The table lists 6 crystals of space group P-3m1 with their volume per atom, density of states near the Fermi level and maximum atomic spin moment. Every value comes from my PBEsol calculations in GPAW.

| crystal | volume per atom (Å³) | DOS within 0.2 eV of the Fermi level (states/eV per atom) | max. spin moment of an atom (μB) |
|---|---|---|---|
| TiCo | 13.277 | 1.353 | 1.809 |
| CoRu | 12.052 | 1.044 | 1.453 |
| VCrBi2 | 21.736 | 0.918 | 2.789 |
| VCrSb2 | 19.471 | 0.885 | 2.526 |
| Mn3Fe2Pt | 12.083 | 0.827 | 2.593 |
| VCrAs2 | 15.409 | 0.712 | 2.284 |

The spread in maximum atomic spin moment is set by VCrBi2, at 2.789 μB, and CoRu, at 1.453 μB. There is a loose tendency for crystals with a larger volume per atom to have a larger maximum atomic spin moment too. I'd point out VCrAs2 and Mn3Fe2Pt as a counterexample. VCrAs2 has a volume per atom of 15.409 Å³ and Mn3Fe2Pt one of 12.083 Å³, while their maximum atomic spin moments are 2.284 μB and 2.593 μB, so the maximum atomic spin moment of VCrAs2 is smaller.